A look at lattice parameter a and minimum optical phonon frequency in crystals of space group P6_422

Here are 9 crystals of space group P6_422, each with its lattice parameter a and minimum optical phonon frequency. The numbers come from calculations with MACE-MPA-0, run in MACE 0.3.16.

| crystal | a (Å) | min. optical phonon at Γ (cm⁻¹) |
|---|---|---|
| CrSn2 | 5.4758 | 29.91 |
| MoSn2 | 5.2642 | 66.32 |
| WSn2 | 5.1866 | 50.97 |
| BSbO4 | 5.1577 | -145.59 |
| VGa2 | 4.8552 | 60.62 |
| HgTe | 4.5698 | -33.12 |
| CdTe | 4.5650 | 25.39 |
| MgTe | 4.4319 | 34.67 |
| ZnTe | 4.3286 | 45.05 |

- The lattice parameter a is largest for CrSn2 (5.4758 Å) and smallest for ZnTe (4.3286 Å).
- The minimum optical phonon frequency and the lattice parameter a do not follow each other in any obvious way.
- Moving one element down its group yields the series ZnTe 4.3286 Å, CdTe 4.5650 Å, HgTe 4.5698 Å. The lattice parameter a goes up every time.
- Crystals that contain tellurium number 4 here. They have a mean lattice parameter a of 4.4738 Å, while the others have one of 5.1879 Å.

Imaginary phonon frequencies appear in the table as negative numbers. Their presence means the structure cannot stay stable in this form.